Computed Fermi velocity and density of states near the Fermi level of crystals of four elements

The following table gives the Fermi velocity and density of states near the Fermi level for 19 crystals of four elements. These values come from PBE calculations carried out in FLEUR MaX-R8.1. Prior to these calculations, the structures were relaxed with PBEsol. Unlike the other columns, the mean atomic mass is derived from the formula rather than calculated.

| crystal | structure | mean Fermi velocity (×10⁵ m/s) | mean atomic mass (u) | DOS within 0.2 eV of the Fermi level (states/eV per atom) |
|---|---|---|---|---|
| MgAgAuSn | F-43m | 8.8 | 112 | 0.3 |
| NaInPtPb | F-43m | 8.7 | 135 | 0.3 |
| PdPtPbSb | P3m1 | 7.6 | 158 | 0.4 |
| PtIrWMo | Pmm2 | 5.3 | 167 | 0.5 |
| LiCuRhBi | F-43m | 5.2 | 96 | 0.6 |
| CaLiAlAg | F-43m | 4.6 | 45 | 0.6 |
| NbCoRuMo | Pmmm | 4.5 | 87 | 1.1 |
| IrRuGePb | P4mm | 4.0 | 143 | 0.6 |
| TaMoCN | P3m1 | 3.7 | 76 | 0.3 |
| TiCoRuMo | Pmmm | 3.7 | 76 | 1.2 |
| NbAlCoCu | P4mm | 3.6 | 61 | 0.6 |
| MnFeNiPt | P4mm | 3.6 | 91 | 0.7 |
| NbCoNiIr | Pmmm | 3.0 | 101 | 0.6 |
| TaVCN | P3m1 | 2.9 | 64 | 0.7 |
| AlCoNiIr | Pmmm | 2.5 | 84 | 1.2 |
| TiNbCN | P3m1 | 2.5 | 42 | 0.7 |
| CoNiPtW | Pmmm | 2.2 | 124 | 1.3 |
| NiCuIrRu | F-43m | 2.0 | 104 | 1.2 |
| MnFeCoGe | F-43m | 1.6 | 61 | 0.6 |

Crystals with a higher Fermi velocity tend to have a lower density of states near the Fermi level. Compared with MnFeCoGe, TiCoRuMo has a higher Fermi velocity (3.7 ×10⁵ m/s against 1.6 ×10⁵ m/s) but a higher density of states near the Fermi level (1.2 states/eV per atom against 0.6 states/eV per atom), contrary to the trend. The Fermi velocity spans from 1.6 ×10⁵ m/s for MnFeCoGe to 8.8 ×10⁵ m/s for MgAgAuSn. Whether each of these crystals can be synthesised is not established by such calculations. Some of them exist only on paper.